The volume per atom, Young's modulus, formation energy and bulk modulus given here for 19 crystals of space group C222 that contain silicon were obtained by calculation, using PET-OMat-S as implemented in UPET.

```
crystal,volume per atom (Å³),Young's modulus (GPa),formation energy (eV/atom),bulk modulus (GPa)
HfTa2Si4Ge2,15.7,262,-0.3934,159.62
ZrTi2VSi6Ge2,15.0,233,-0.4586,134.98
Ta2NbSi2Ge4,15.9,257,-0.3257,159.98
Hf2CoRu3Si4,15.0,207,-0.7052,192.29
TiTaSi3Ge,14.9,263,-0.4531,154.07
Si8SnC3,15.8,172,0.3223,116.60
Zr2Ni2IrRuSi4,14.7,202,-0.8121,177.87
Si2Ge3Sn,24.3,101,0.0657,59.89
Ta3Si4Ge2,15.3,286,-0.3713,170.09
Ta2WSi6,14.3,330,-0.4012,194.59
Si11Ge,15.6,110,0.3188,97.33
TiNbSi3Ge,14.9,263,-0.4942,150.36
Hf2CoPt3Si4,15.3,180,-0.7595,183.43
HfNb2Si6,15.2,280,-0.5056,160.44
Zr2TiTaSi8,15.6,242,-0.5050,135.70
TiVSi3Ge,14.0,269,-0.4378,149.63
NbMo2Si6,13.9,334,-0.4786,193.54
ZrHf3Si4Ge4,17.2,203,-0.4699,122.30
Si8Sn3C,21.4,108,0.2298,77.23
```

In most cases, a crystal whose Young's modulus is higher has a volume per atom that is smaller, although there are exceptions. Ta3Si4Ge2 and Zr2Ni2IrRuSi4 go against this tendency. The Young's modulus of Ta3Si4Ge2 (286 GPa) is higher than that of Zr2Ni2IrRuSi4 (202 GPa), yet its volume per atom (15.3 Å³) is larger than the volume per atom of Zr2Ni2IrRuSi4 (14.7 Å³). Of all crystals in the table, NbMo2Si6 has the highest Young's modulus (334 GPa) and Si2Ge3Sn the lowest (101 GPa).